The following data cover 19 crystals that contain nitrogen. For each, the table gives the formation energy, maximum zone-centre phonon frequency without LO shift and minimum optical phonon frequency, calculated with SevenNet-0 in SevenNet 0.13.0.

| crystal | formation energy (eV/atom) | max. phonon at Γ, no LO shift (cm⁻¹) | min. optical phonon at Γ (cm⁻¹) |
|---|---|---|---|
| Ti4C3N (Pm-3m) | -1.17 | 622.3 | 209.0 |
| GaAlN2 (R-3m) | -0.69 | 727.7 | 194.3 |
| Zr2TiN3 (P2_1/m) | -1.70 | 517.3 | 119.5 |
| HfTiCrN3 (Imm2) | -1.32 | 506.0 | 118.0 |
| Al2InAsN4 (P-42m) | -0.44 | 630.0 | 116.6 |
| Zr2HfN3 (I4/mmm) | -1.74 | 444.4 | 95.5 |
| Al3Ga2P4N (Cm) | -0.53 | 521.7 | 86.8 |
| ZnIn4SnN6 (Cm) | 0.04 | 561.8 | 83.5 |
| AlB3As2N2 (P3m1) | -0.21 | 931.0 | 81.5 |
| GaIn3N4 (P3m1) | -0.04 | 580.7 | 60.0 |
| In2PN (P3m1) | 0.11 | 407.9 | 56.5 |
| Ge3P2N2 (Pm) | 0.10 | 632.9 | 34.3 |
| YAl4BN6 (P3m1) | -1.09 | 1152.8 | 24.2 |
| La2AsN (P4/nmm) | -1.43 | 472.0 | -41.4 |
| Sc3Al2N5 (C2/m) | -1.59 | 690.7 | -69.9 |
| MnMo3N4 (P2/m) | -0.44 | 602.6 | -93.4 |
| CrMo3N4 (P2/m) | -0.47 | 615.2 | -97.6 |
| CsVCuN2 (P-4m2) | -0.20 | 370.4 | -110.2 |
| Sc4AlN5 (Immm) | -1.77 | 690.8 | -133.7 |

Knowing the minimum optical phonon frequency of a crystal here tells one little about its formation energy. Of the crystals listed, In2PN has the highest formation energy, at 0.11 eV/atom, and Sc4AlN5 has the lowest formation energy, at -1.77 eV/atom. Of the crystals listed, 4 contain indium. Their mean formation energy is -0.08 eV/atom, while that of the others is -0.95 eV/atom. Where the table below lists a negative phonon frequency, read it as an imaginary frequency. The structure in that row is therefore not stable in this form.